### Calculated defect formation energy and maximum shift of a host atom of nitrogen interstitials

Each row of the table is one of 16 nitrogen interstitials. The defect formation energy and maximum shift of a host atom are given for each. The calculations used PET-OMat-S and were run in UPET 0.3.1.

| crystal | crystal structure | defect | defect formation energy (eV) | max. shift of a host atom (Å) |
|---|---|---|---|---|
| SrAuSi3 | I4mm | N interstitial, +0.75% biaxial strain in the (001) plane, cell of 26 atoms | -0.13 | 0.4 |
| Fe7Pt | Im-3m | N interstitial, cell of 33 atoms | 0.07 | 0.3 |
| Al5CuWMo | Cmmm | N interstitial, +1.5% biaxial strain in the (110) plane, cell of 33 atoms | 0.35 | 0.2 |
| SrGe2 | CdI2 type | N interstitial, cell of 28 atoms | 0.43 | 0.3 |
| Ru | fcc | N interstitial, cell of 28 atoms | 0.52 | 0.1 |
| In2Ag | I4/mcm | N interstitial, cell of 25 atoms | 1.36 | 0.8 |
| Co3S4 | Fd-3m | N interstitial, cell of 29 atoms | 2.22 | 0.7 |
| RuSb2 | Pnnm | N interstitial, +0.8% biaxial strain in the (001) plane, cell of 25 atoms | 2.38 | 0.5 |
| YSc2InN4 | I-4m2 | N interstitial, cell of 33 atoms | 2.46 | 0.7 |
| Hf5CN4 | R-3m | N interstitial, cell of 31 atoms | 2.51 | 0.2 |
| CuAu7 | Fm-3m | N interstitial, cell of 33 atoms | 2.95 | 0.3 |
| HfWN2 | P-6m2 | N interstitial, cell of 37 atoms | 3.04 | 0.1 |
| Ga3InN4 | P6_3mc | N interstitial, cell of 49 atoms | 3.32 | 0.7 |
| Ge3N4 | P31c | N interstitial, cell of 29 atoms | 4.28 | 0.5 |
| VB2 | P6/mmm | N interstitial, cell of 25 atoms | 4.81 | 0.2 |
| AlN | wurtzite | N interstitial, cell of 49 atoms | 7.43 | 0.7 |

In this set, the N interstitial in AlN has the highest defect formation energy: 7.43 eV. The N interstitial in SrAuSi3 lies at the other end, with -0.13 eV. Now compare maximum shift of a host atom and defect formation energy. In this table there is no clear relation between them. Now group the crystals. Take the 6 that contain nitrogen. Their defect formation energy averages 3.84 eV. For the rest, the average is 1.50 eV.